The following 6 crystals that contain bismuth are shown with elastic constant C11 and elastic constant C13. The calculations used SevenNet-0 and were run in SevenNet. The mean atomic mass is not a calculated result. It follows from the formula.

```
crystal       structure  mean atomic mass (u)  C11 (GPa)  C13 (GPa)
Li2Cu4BiAsO8       P4mm                 42.50      77.21         45
Ti2RuBiO6            R3                 50.18     167.76        105
CuBiF4             R-3m                 58.09      35.78         36
Ni3Si5Bi           P3m1                 58.39     143.51         76
La2RuBiO6            R3                 68.39     165.56         80
SrVBi2           I4/mmm                139.13      61.83         29
```

A higher elastic constant C11 goes with a higher elastic constant C13 in most cases here. SrVBi2 and CuBiF4 go against this. The elastic constant C11 of SrVBi2 is higher, 61.83 GPa against 35.78 GPa. Yet its elastic constant C13 is lower, 29 GPa against 36 GPa.